Crystals with the hcp structure and their maximum zone-centre phonon frequency without LO shift and lattice parameter c

For 9 crystals with the hcp structure, we compute the maximum zone-centre phonon frequency without LO shift and lattice parameter c with optB88-vdW, using VASP 6.6.1, and collect the results in the table below.

| crystal | max. phonon at Γ, no LO shift (cm⁻¹) | c (Å) |
|---|---|---|
| Sn | 94.19 | 5.401 |
| Sc | 231.42 | 5.090 |
| In | 109.49 | 5.433 |
| Ag | 158.35 | 4.828 |
| Ir | 193.00 | 4.465 |
| Ti | 188.49 | 4.615 |
| Co | 250.56 | 4.006 |
| Ru | 253.70 | 4.298 |
| Tc | 141.95 | 4.391 |

Ru has the highest maximum zone-centre phonon frequency without LO shift in the table (253.70 cm⁻¹), and Sn has the lowest maximum zone-centre phonon frequency without LO shift (94.19 cm⁻¹). Crystals with a larger lattice parameter c tend to have a lower maximum zone-centre phonon frequency without LO shift. Compared with Tc, Sc goes against the trend. It has a larger lattice parameter c, 5.090 Å instead of 4.391 Å, and still its maximum zone-centre phonon frequency without LO shift of 231.42 cm⁻¹ is higher than the 141.95 cm⁻¹ of Tc.